The table below gives the volume per atom and Young's modulus of 9 crystals of space group P6_3mc. All values come from PBEsol calculations carried out in the unnamed code.

```
crystal     volume per atom (Å³)  Young's modulus (GPa)
TaNiGe                    14.110                  240.1
NaCdP                     25.059                   42.5
AlIn2N3                   13.763                  170.7
LiLaGe                    22.685                   93.8
LiScGe                    16.637                  144.8
LiYGe                     19.421                  133.8
MgZn2O3                   11.816                  114.8
Zr2Mo2SiC3                12.596                  360.1
LaAuSi                    22.607                  112.0
```

The volume per atom spans a range from 11.816 Å³ for MgZn2O3 to 25.059 Å³ for NaCdP. A higher Young's modulus tends to go with a smaller volume per atom in this table. TaNiGe and MgZn2O3 depart from the trend. With a Young's modulus of 240.1 GPa, TaNiGe exceeds MgZn2O3 (114.8 GPa), yet the volume per atom of TaNiGe, 14.110 Å³, is larger than that of MgZn2O3, 11.816 Å³. In the series LiScGe 16.637 Å³, LiYGe 19.421 Å³, LiLaGe 22.685 Å³, one element descends its group and the volume per atom climbs with every substitution.